Calculated mean nearest-neighbour distance, density and band gap of crystals of space group I4_1/a

Below are 9 crystals of space group I4_1/a with their mean nearest-neighbour distance, density and band gap, each calculated with HSE06 using the unnamed plane-wave code.

| crystal | mean nearest-neighbour distance (Å) | density (g/cm³) | band gap (eV) |
|---|---|---|---|
| LaNbO4 | 1.96 | 5.80 | 5.885 |
| ZrGeO4 | 1.83 | 6.07 | 5.828 |
| CaMoO4 | 1.88 | 4.22 | 5.066 |
| ScNbO4 | 1.92 | 5.14 | 5.049 |
| YVO4 | 1.82 | 4.80 | 4.534 |
| LuVO4 | 1.81 | 7.05 | 4.332 |
| BiVO4 | 1.83 | 7.08 | 3.413 |
| SrWS4 | 2.34 | 4.16 | 2.009 |
| HfGeSe4 | 2.47 | 6.96 | 0.000 |

In these crystals, the mean nearest-neighbour distance does not follow the band gap in any clear way. The table places LaNbO4 at the top in band gap with 5.885 eV and HfGeSe4 at the bottom with 0.000 eV.